In the following table, 9 point defects in crystals that contain sulfur are compared by their maximum shift of a host atom and outward shift of the neighbours, as calculated with PET-OMAD-S in UPET.

```
crystal     crystal structure                                                             defect  max. shift of a host atom (Å)  mean outward shift of neighbours (Å)
Hf2SnS6                     –  Sn-on-S antisite (next to 2 Hf and 1 Sn), sheet, cell of 27 atoms                           0.50                                  0.13
ZnS                    P6_3mc                          S vacancy (site 1 of 3), cell of 35 atoms                           0.60                                 -0.25
TaSnS2               P6_3/mmc                                       Ta vacancy, cell of 31 atoms                           0.14                                 -0.04
NbWS4                       –                                Nb vacancy, sheet, cell of 35 atoms                           0.11                                  0.00
Ga2Cu2Se3S                 C2                                        S vacancy, cell of 31 atoms                           0.70                                  0.11
MgCdSeS                  Pmm2                                       Cd vacancy, cell of 31 atoms                           0.87                                 -0.38
CdS                 rock salt                                 Cd-on-S antisite, cell of 32 atoms                           0.15                                  0.15
NbReMoS6                    –         S vacancy (next to 2 Nb and 1 Re), sheet, cell of 26 atoms                           0.14                                  0.02
Cd4Te2SeS                 R3m                                 S-on-Se antisite, cell of 32 atoms                           0.11                                 -0.08
```

Among these crystals, the Cd-on-S antisite in CdS shows the largest outward shift of the neighbours (0.15 Å), while the Cd vacancy in MgCdSeS shows the smallest (-0.38 Å). For the crystals listed, the outward shift of the neighbours varies without any clear dependence on the maximum shift of a host atom.